This brief covers 7 crystals of two elements. Their formation energy and minimum direct gap were calculated with optB88-vdW, run in VASP 6.6.1.

```json
[
  {"crystal": "YN", "structure": "P6_3/mmc", "formation energy (eV/atom)": -1.89, "minimum direct gap (eV)": 1.0},
  {"crystal": "HfS2", "structure": "CdI2 type", "formation energy (eV/atom)": -1.80, "minimum direct gap (eV)": 1.8},
  {"crystal": "ZnS", "structure": "P6_3mc", "formation energy (eV/atom)": -0.95, "minimum direct gap (eV)": 2.0},
  {"crystal": "HfC", "structure": "zinc blende", "formation energy (eV/atom)": -0.46, "minimum direct gap (eV)": 0.3},
  {"crystal": "InP", "structure": "zinc blende", "formation energy (eV/atom)": -0.22, "minimum direct gap (eV)": 0.3},
  {"crystal": "InP", "structure": "wurtzite", "formation energy (eV/atom)": -0.22, "minimum direct gap (eV)": 0.4},
  {"crystal": "CS2", "structure": "rutile", "formation energy (eV/atom)": 0.14, "minimum direct gap (eV)": 2.7}
]
```

The formation energy of CS2 is the highest in the table, at 0.14 eV/atom, and that of YN the lowest, at -1.89 eV/atom. The formation energy does not follow the minimum direct gap in any clear way here.